### Crystals of space group Cm that contain nitrogen: minimum direct gaps

The minimum direct gaps in this table were calculated for 18 crystals of space group Cm that contain nitrogen with LDA. The calculations were run in GPAW 26.7.0. All structures used here had first been relaxed with PBEsol. The mean atomic mass follows from the formula, so it is not a calculated result.

```
crystal     minimum direct gap (eV)  mean atomic mass (u)
GaIn2N3                        0.23                 56.90
Ga2In3N5                       0.19                 55.39
Sc2GaIn3N6                     1.41                 49.01
YGa4InN6                       1.34                 47.22
AlSbN2                         1.33                 44.19
AlGaInN3                       1.34                 42.26
AlGa4InN6                      1.66                 42.06
Y2AlGaN4                       1.42                 41.32
Y2ScAlGaN5                     1.38                 38.95
AlGa5N6                        2.25                 38.30
YSc3Ga2N6                      1.99                 37.27
Al2GaInN4                      1.93                 36.82
Al3Ga4P3N4                     0.31                 36.34
GaAlN2                         3.03                 31.18
YAl3N4                         3.06                 28.23
Al2BAsN4                       1.78                 24.47
ScGaB2N4                       2.02                 24.04
ScAl3N4                        3.82                 22.74
```

Where the minimum direct gap is larger, the mean atomic mass is mostly lower. AlGa4InN6 goes against this trend. Its minimum direct gap is larger than that of Al3Ga4P3N4, 1.66 eV against 0.31 eV. Yet its mean atomic mass is higher, 42.06 u against 36.34 u. AlGa5N6 and Al2BAsN4 form a further exception. The minimum direct gap of AlGa5N6 is larger (2.25 eV versus 1.78 eV), while its mean atomic mass (38.30 u) is higher than that of Al2BAsN4 (24.47 u). The 14 crystals that contain gallium have a mean minimum direct gap of 1.46 eV, and the others one of 2.50 eV. ScAl3N4 shows the largest minimum direct gap in the table (3.82 eV), while the smallest belongs to Ga2In3N5 (0.19 eV).